**Crystals that contain zirconium: shear modulus and elastic constant C11**

SevenNet 0.13.0 calculations at the SevenNet-l3i5 level were carried out for 14 crystals that contain zirconium, and the resulting shear modulus and elastic constant C11 are tabulated below. The column of mean atomic masses is taken from the formulas and does not stem from the calculations.

| crystal | structure | shear modulus (GPa) | C11 (GPa) | mean atomic mass (u) |
|---|---|---|---|---|
| ZrVN2 | P-3m1 | 100 | 393 | 42.55 |
| ZrGe2SnO6 | P4/mmm | 55 | 247 | 45.12 |
| Zr4HfO10 | I4/m | 96 | 432 | 46.89 |
| Zr4CrN5 | I4/m | 92 | 329 | 48.69 |
| Zr3VMo2N6 | P3m1 | 90 | 387 | 50.05 |
| ZrHfSiN3 | P3m1 | 106 | 353 | 56.64 |
| Sr2ZrPbO6 | P4/mmm | 68 | 221 | 56.97 |
| ZrSi | rock salt | 40 | 291 | 59.65 |
| CsZr2BiO6 | P4/mmm | 66 | 244 | 62.03 |
| ZrTi2Pb3O9 | P-3m1 | 69 | 220 | 63.50 |
| ZrRu3B2 | P6/mmm | 84 | 342 | 69.34 |
| ZrHfN2 | P-6m2 | 134 | 449 | 74.43 |
| Zr2HfGeSe8 | P-42m | 13 | 104 | 88.78 |
| ZrW2Si2 | I4/mmm | 52 | 193 | 103.01 |

The elastic constant C11 ranges from 104 GPa for Zr2HfGeSe8 to 449 GPa for ZrHfN2. The elastic constant C11 is mostly higher where the shear modulus is higher. Against this trend, the elastic constant C11 of ZrTi2Pb3O9 (220 GPa) is lower than that of ZrSi (291 GPa), even though the shear modulus of ZrTi2Pb3O9 (69 GPa) is higher than that of ZrSi (40 GPa). For ZrHfSiN3 relative to Zr4HfO10, too, the tendency is not observed. With 106 GPa against 96 GPa, the shear modulus of ZrHfSiN3 is higher, whereas its elastic constant C11 of 353 GPa is lower than the value of 432 GPa found for Zr4HfO10.